### Ionisation energy, electron affinity and band gap of films that contain germanium

Below you'll find ionisation energy, electron affinity and band gap of 11 films that contain germanium, as calculated with PBE in VASP.

\begin{tabular}{lrrrrr}
\hline
crystal & crystal structure & film & ionisation energy (eV) & electron affinity (eV) & band gap (eV) \\
\hline
Si3Ge(001) & P2/m & 6.8 Å, H-capped & 4.645 & 3.59 & 1.1 \\
SiGe(010) & Cm & 6.0 Å, H-capped & 4.761 & 3.33 & 1.4 \\
GeTe(11-20) & – & 13 Å, Ge at the surface & 4.777 & 4.10 & 0.7 \\
Ge2Sn2Te3Se(010) & Cm & 6.5 Å & 4.793 & 4.15 & 0.6 \\
Ge5Te3SeS(010) & Cm & 4.1 Å & 4.853 & 3.97 & 0.9 \\
SiGe3(11-20) & R3m & 4.0 Å, H-capped & 4.993 & 3.02 & 2.0 \\
SrCdGeTe4(100) & – & 13 Å, Te at the surface & 5.406 & 4.78 & 0.6 \\
GeSe2(110) & I-42d & 12.9 Å & 6.114 & 4.66 & 1.5 \\
Ge4F(0001) & – & 13 Å, H-capped, F at the surface & 7.062 & 7.04 & 0.0 \\
GeSnO4(001) & P2\_1/c & 10.3 Å & 7.211 & 6.13 & 1.1 \\
Ga2SiGeO7(010) & Cm & 12.2 Å & 7.212 & 5.31 & 1.9 \\
\hline
\end{tabular}

The largest electron affinity in the table belongs to Ge4F(0001) at 7.04 eV, and the smallest to SiGe3(11-20) at 3.02 eV. By and large, the ionisation energy is higher for crystals whose electron affinity is larger. Not every crystal follows the trend. For GeTe(11-20) the electron affinity is 4.10 eV, larger than the 3.02 eV of SiGe3(11-20), and still its ionisation energy (4.777 eV) is lower than that of SiGe3(11-20) (4.993 eV). Mean electron affinity: 3.81 eV for the 4 crystals that contain silicon, 4.98 eV for all the others.